Results for crystals of space group P-1: volume per atom and density

The table lists volume per atom and density for 13 crystals of space group P-1, calculated with PBE in VASP 6.6.1. The calculations do not produce the mean atomic mass. The formula determines it.

```
crystal   volume per atom (Å³)  mean atomic mass (u)  density (g/cm³)
NbC2                      10.7                    39                6
CaB6                      12.8                    15                2
Na3AlO3                   14.0                    21                2
NaH                       14.1                    12                1
Ti3Si8                    15.1                    33                4
ZnInC2N2                  16.1                    39                4
YPtC2N2                   16.4                    56                6
Mg5Te2                    27.6                    54                3
MoTe2                     27.8                   117                7
Tl                        32.6                   204               10
SnSe2                     33.9                    92                5
Ca                        42.2                    40                2
Br                        47.5                    80                3
```

Sorting by mean atomic mass roughly sorts by volume per atom too: the higher the mean atomic mass, the larger the volume per atom, on the whole. Compare NbC2 with NaH: the mean atomic mass of NbC2 is higher at 39 u (against 12 u), but its volume per atom of 10.7 Å³ is smaller than the 14.1 Å³ of NaH. Compare also MoTe2 with Ca: the higher mean atomic mass belongs to MoTe2 at 117 u, against 40 u for Ca, yet MoTe2 has the smaller volume per atom, 27.8 Å³ against 42.2 Å³. The largest volume per atom belongs to Br (47.5 Å³), the smallest to NbC2 (10.7 Å³). Of the crystals listed, 3 contain carbon. Their mean volume per atom is 14.4 Å³, that of the others 26.8 Å³. Volumes from PBE tend to run slightly above measured values. Densities therefore come out slightly low.